In the table below are the transverse speed of sound and elastic constant C11 of 13 crystals that contain tin. These values were not taken from elsewhere but calculated by us with PET-MAD-S 1.6 in UPET.

```
crystal	structure	transverse speed of sound (km/s)	C11 (GPa)
Cs2GeSnCl6	P4/mmm	1.914	54.1
GeSnPb2	P3m1	1.482	63.0
SnH2	fluorite	1.467	65.2
Ag2SnBi	P-6m2	0.616	66.2
InAg2Sn	P-6m2	1.012	70.2
GaAg2Sn	P-6m2	0.933	79.4
Si4GeSn5	R3m	2.369	88.3
GeSnS2	P4/mmm	2.531	94.6
Be2SiSnAs4	I-4	3.232	116.3
Si6SnPb	R3m	2.965	125.9
Si4GeSn	P3m1	3.378	132.9
SnC	rock salt	3.703	265.0
SnNF	half-Heusler	2.964	386.7
```

Of all the entries, SnC shows the highest transverse speed of sound, namely 3.703 km/s, and Ag2SnBi the lowest, namely 0.616 km/s. On the whole, crystals with a higher transverse speed of sound also tend to have a higher elastic constant C11, although the trend is not without exceptions. The comparison between Cs2GeSnCl6 and GaAg2Sn runs the other way. Although the transverse speed of sound of Cs2GeSnCl6 is higher, at 1.914 km/s against 0.933 km/s, its elastic constant C11 is lower, at 54.1 GPa against 79.4 GPa. Another pair that departs from the tendency is GeSnPb2 and Ag2SnBi. Although the transverse speed of sound of GeSnPb2 is higher, at 1.482 km/s compared with 0.616 km/s, its elastic constant C11 is lower, with 63.0 GPa against 66.2 GPa for Ag2SnBi. The mean transverse speed of sound of the 3 crystals that contain silver is 0.854 km/s. The crystals that remain have a mean transverse speed of sound of 2.601 km/s.